For 16 films that contain silicon, the electron affinity, minimum direct gap and ionisation energy given below were calculated with r2SCAN in VASP 6.6.1.

| crystal | crystal structure | film | electron affinity (eV) | minimum direct gap (eV) | ionisation energy (eV) |
|---|---|---|---|---|---|
| HfSiO4(110) | I4_1/amd | 9.3 Å | 3.14 | 5.10 | 8.240 |
| SiGeO4(001) | P2_1/c | 7.0 Å | 3.84 | 3.63 | 7.466 |
| Si3N4(0001) | P6_3/m | 5.9 Å | 3.57 | 2.78 | 6.355 |
| CdAg2SiS4(100) | I-42m | 5.5 Å | 3.36 | 2.79 | 6.152 |
| Si3Ge(100) | Pmn2_1 | 3.9 Å, H-capped | 2.53 | 3.57 | 5.761 |
| CdAg2SiTe4(100) | I-42m | 15.7 Å | 4.59 | 1.05 | 5.628 |
| Ag2HgSiTe4(100) | I-42m | 12.6 Å | 4.56 | 1.15 | 5.601 |
| Sr2HfSiO6(110) | Fm-3m | 8.2 Å | 3.73 | 1.58 | 5.311 |
| Si6GeC(010) | Cm | 3.7 Å | 4.39 | 0.98 | 5.219 |
| Cu2SiSe3(010) | Cc | 17.4 Å | 4.67 | 0.91 | 5.199 |
| SiC2(11-20) | P3m1 | 5.9 Å | 4.63 | 0.71 | 5.191 |
| Si3Sn(100) | Pmn2_1 | 8.1 Å, H-capped | 3.46 | 1.36 | 4.828 |
| SiGe(110) | zinc blende | 7.8 Å, H-capped | 3.22 | 1.48 | 4.702 |
| SiGe5(010) | Imm2 | 12.1 Å, H-capped | 3.41 | 1.20 | 4.479 |
| Si5Sn(010) | Imm2 | 5.9 Å, H-capped | 3.12 | 1.34 | 4.464 |
| HfSiC2(11-20) | R3m | 4.9 Å | 3.55 | 0.22 | 3.768 |

Ordered by ionisation energy, the crystals fall roughly into the same order of minimum direct gap. Compared with SiGe(110), CdAg2SiTe4(100) has a higher ionisation energy (5.628 eV against 4.702 eV) but a smaller minimum direct gap (1.05 eV against 1.48 eV), contrary to the trend. Of the crystals listed, 3 contain oxygen. Their ionisation energy averages 7.006 eV, that of the others 5.181 eV. The lowest ionisation energy, 3.768 eV, belongs to HfSiC2(11-20), and the highest, 8.240 eV, to HfSiO4(110).